# Worked example: transverse speed of sound, Poisson's ratio and volume per atom for crystals of three elements

We consider 10 crystals of three elements. For each of them, transverse speed of sound, Poisson's ratio and volume per atom were calculated with SevenNet-l3i5, using SevenNet.

<table>
<tr><th>crystal</th><th>structure</th><th>transverse speed of sound (km/s)</th><th>Poisson's ratio</th><th>volume per atom (Å³)</th></tr>
<tr><td>TaWMo2</td><td>F-43m</td><td>1.8</td><td>0.4215</td><td>16.49</td></tr>
<tr><td>MnFe6Co</td><td>Amm2</td><td>2.7</td><td>0.3748</td><td>11.39</td></tr>
<tr><td>PdIrRe6</td><td>P-6m2</td><td>2.2</td><td>0.3696</td><td>14.94</td></tr>
<tr><td>Mg2SeS</td><td>P3m1</td><td>2.6</td><td>0.3410</td><td>24.98</td></tr>
<tr><td>TiCrN2</td><td>Pmm2</td><td>4.9</td><td>0.3025</td><td>8.86</td></tr>
<tr><td>Mg3ZnF8</td><td>Immm</td><td>3.6</td><td>0.2855</td><td>11.54</td></tr>
<tr><td>Si4PbC5</td><td>R3m</td><td>4.3</td><td>0.2832</td><td>11.87</td></tr>
<tr><td>Na2HCl</td><td>R-3m</td><td>2.6</td><td>0.2725</td><td>19.44</td></tr>
<tr><td>NbW2C3</td><td>Cm</td><td>3.6</td><td>0.2640</td><td>10.81</td></tr>
<tr><td>Cs4KF5</td><td>C2/m</td><td>1.6</td><td>0.2619</td><td>26.96</td></tr>
</table>

We look for a trend between the volume per atom and the Poisson's ratio. This table shows none. Take MnFe6Co (volume per atom 11.39 Å³) and Mg3ZnF8 (volume per atom 11.54 Å³). These values are close. The Poisson's ratios, 0.3748 and 0.2855, are not.